The table lists the band gap and ionisation energy of 11 films with (11-20) faces. We calculate all values with HSE06@PBE in GPAW 26.7.0. We relax all crystal structures with PBE before these calculations.

```
crystal             crystal structure                   film  band gap (eV)  ionisation energy (eV)
Ga2CS(11-20)                      R3m                  5.3 Å           1.27                     5.4
CdMoSnO6(11-20)                  P312                 10.7 Å           3.77                     8.7
ZnBeO2(11-20)                    P3m1                  4.5 Å           4.36                     7.6
ZnCd2Te3(11-20)                  P3m1                  9.1 Å           2.12                     5.8
Cd3Hg3Te2S4(11-20)                  –  7 Å, S at the surface           1.11                     6.0
LiAlO2(11-20)                    R-3m                  8.5 Å           5.18                     7.2
Li2TaSbO6(11-20)                  R-3                  7.8 Å           3.82                     8.5
Al2O3(11-20)                      R3m                  6.1 Å           5.65                     8.0
RbLaO2(11-20)                    R-3m                  5.6 Å           2.70                     3.9
MgSiN2(11-20)                     R3m                  7.7 Å           2.79                     5.8
Zn2SeS(11-20)                    P3m1                  7.9 Å           3.32                     6.7
```

Of all entries, Al2O3(11-20) shows the largest band gap, at 5.65 eV, while Cd3Hg3Te2S4(11-20) shows the smallest band gap, at 1.11 eV. A higher ionisation energy mostly goes with a larger band gap in this set. The trend does not hold for CdMoSnO6(11-20) and LiAlO2(11-20). Although the ionisation energy of CdMoSnO6(11-20) is higher (8.7 eV against 7.2 eV), its band gap is smaller (3.77 eV against 5.18 eV). Averaged over the 6 crystals that contain oxygen, the band gap is 4.25 eV. The other crystals give a mean of 2.12 eV.